## Calculated values for point defects in crystals that contain rhodium, density of states near the Fermi level and maximum shift of a host atom

The following table gives calculated density of states near the Fermi level and maximum shift of a host atom for 7 point defects in crystals that contain rhodium. The calculations used PBE and were carried out in the unnamed plane-wave code.

| crystal | crystal structure | defect | DOS within 0.4 eV of the Fermi level (states/eV per atom) | max. shift of a host atom (Å) |
|---|---|---|---|---|
| Pd2Rh | CdI2 type | Pd vacancy, cell of 26 atoms | 1.74 | 0.1 |
| LaLuRh6B4 | P6/mmm | Lu-on-Rh antisite, cell of 36 atoms | 0.39 | 0.7 |
| RhIr3O8 | P2/m | Ir vacancy (site 1 of 2), cell of 23 atoms | 0.57 | 0.2 |
| LaRh3B2 | P6/mmm | La vacancy, cell of 35 atoms | 0.41 | 0.5 |
| CoRh | WC type | N interstitial, cell of 37 atoms | 1.16 | 0.1 |
| RhRu3 | P-6m2 | Rh vacancy, cell of 35 atoms | 0.99 | 0.0 |
| PtRh | P4/mmm | B interstitial, cell of 33 atoms | 1.57 | 0.1 |

The table shows an inverse tendency between maximum shift of a host atom and density of states near the Fermi level. A larger maximum shift of a host atom mostly comes with a lower density of states near the Fermi level. A counterexample: the Pd vacancy in Pd2Rh (maximum shift of a host atom 0.1 Å, density of states near the Fermi level 1.74 states/eV per atom) and the Rh vacancy in RhRu3 (maximum shift of a host atom 0.0 Å, density of states near the Fermi level 0.99 states/eV per atom). The maximum shift of a host atom of the Pd vacancy in Pd2Rh is larger, yet its density of states near the Fermi level is higher. The highest density of states near the Fermi level in the table belongs to the Pd vacancy in Pd2Rh, and the lowest density of states near the Fermi level belongs to the Lu-on-Rh antisite in LaLuRh6B4.